### Calculated formation energy, mean nearest-neighbour distance and density of states near the Fermi level for crystals that contain phosphorus

Below are 10 crystals that contain phosphorus. Their formation energy, mean nearest-neighbour distance and density of states near the Fermi level come from calculations with r2SCAN, run in the unnamed code. The mean atomic mass follows from the formula alone. No calculation of the crystal is needed for it.

```
crystal   structure  mean atomic mass (u)  formation energy (eV/atom)  mean nearest-neighbour distance (Å)  DOS within 0.2 eV of the Fermi level (states/eV per atom)
Mn2P         I4/mcm                 46.95                     -0.0242                               2.2642                                                        1.0
Cu2PS4        I-42m                 40.90                     -0.3461                               2.1200                                                        0.9
Ta3P2C          R32                102.80                     -0.5868                               2.4260                                                        0.6
Cr2WP3        P-6m2                 63.46                     -0.4018                               2.3412                                                        0.5
CaZnNiP2      I-4m2                 45.22                     -0.6738                               2.4914                                                        0.5
TaReMoP3        P-6                 92.67                     -0.6583                               2.4554                                                        0.3
ZrP        P6_3/mmc                 61.10                     -1.5655                               2.6236                                                        0.3
InP3           R-3m                 51.94                     -0.1455                               2.3182                                                        0.1
In4As2PN        R3m                 81.76                     -0.1444                               2.4433                                                        0.1
Ga4PN3         P3m1                 43.99                     -0.4038                               1.9940                                                        0.0
```

For the density of states near the Fermi level, the two ends of the range are Mn2P and Ga4PN3. Mn2P sits at the top with 1.0 states/eV per atom, and Ga4PN3 sits at the bottom with 0.0 states/eV per atom. The formation energy and the density of states near the Fermi level show no clear relation in this table. Cr2WP3 has a formation energy of -0.4018 eV/atom and Ga4PN3 one of -0.4038 eV/atom, so the two are nearly equal in this respect. Their density of states near the Fermi level tells a different story: 0.5 states/eV per atom for Cr2WP3, 0.0 states/eV per atom for Ga4PN3.